For 16 crystals that contain silicon the calculated mean nearest-neighbour distance and formation energy are given below. The calculations used WC and were run in SIESTA.

```
crystal             mean nearest-neighbour distance (Å)  formation energy (eV/atom)
ZrSiN2O (Cc)                                       1.74                       -1.96
ZrHfTi2Si3Ge (Pm)                                  2.56                       -0.83
ScVSiGe (P2_1)                                     2.50                       -0.58
Ni7Si4 (P-6m2)                                     2.30                       -0.53
Pd4SiGe3 (Pm)                                      2.49                       -0.50
NbWSi (P-62m)                                      2.56                       -0.47
SiGe (zinc blende)                                 2.42                        0.02
Si9Sn (R3m)                                        2.38                        0.07
Si7Sn (R-3m)                                       2.40                        0.08
MoSi2C3 (P3m1)                                     1.92                        0.11
Si7GeSn4 (Cm)                                      2.47                        0.16
Si4GeC3 (P-43m)                                    2.00                        0.20
SiGe (I-4m2)                                       2.59                        0.25
Si4Pb (R3m)                                        2.42                        0.28
Si3Ge2SnC2 (Cm)                                    2.09                        0.29
Si2SnPb (P3m1)                                     2.64                        0.32
```

Of all entries, Si2SnPb shows the highest formation energy (0.32 eV/atom) and ZrSiN2O the lowest (-1.96 eV/atom). There is no clear link between mean nearest-neighbour distance and formation energy in this set. Among the 5 crystals that contain tin, the mean formation energy is 0.18 eV/atom, compared with -0.36 eV/atom for the remaining ones.